This brief covers 6 crystals of three elements. Their band gap and effective electron mass were calculated with TPSS, run in VASP. The crystal structures had been relaxed beforehand with r2SCAN+D3(BJ). Unlike the other columns, the mean atomic mass comes from the formula alone.

| crystal | mean atomic mass (u) | band gap (eV) | electron mass (mₑ) |
|---|---|---|---|
| HfSn3S8 (C2/m) | 66 | 0.68 | 0.47 |
| MgSn5O6 (Pm) | 59 | 0.93 | 0.45 |
| W3MoS12 (P4) | 65 | 0.88 | 0.38 |
| WMoS6 (P4cc) | 59 | 0.94 | 0.38 |
| WMo3S12 (P4) | 54 | 0.93 | 0.37 |
| In4Se3S (Cm) | 91 | 0.67 | 0.11 |

Where the band gap is larger, the mean atomic mass is mostly lower. For WMoS6 and WMo3S12 the order is different: WMoS6 has the larger band gap (0.94 eV versus 0.93 eV), while its mean atomic mass (59 u) is higher than that of WMo3S12 (54 u). The 3 crystals that contain molybdenum have a mean band gap of 0.92 eV, against 0.76 eV for the others.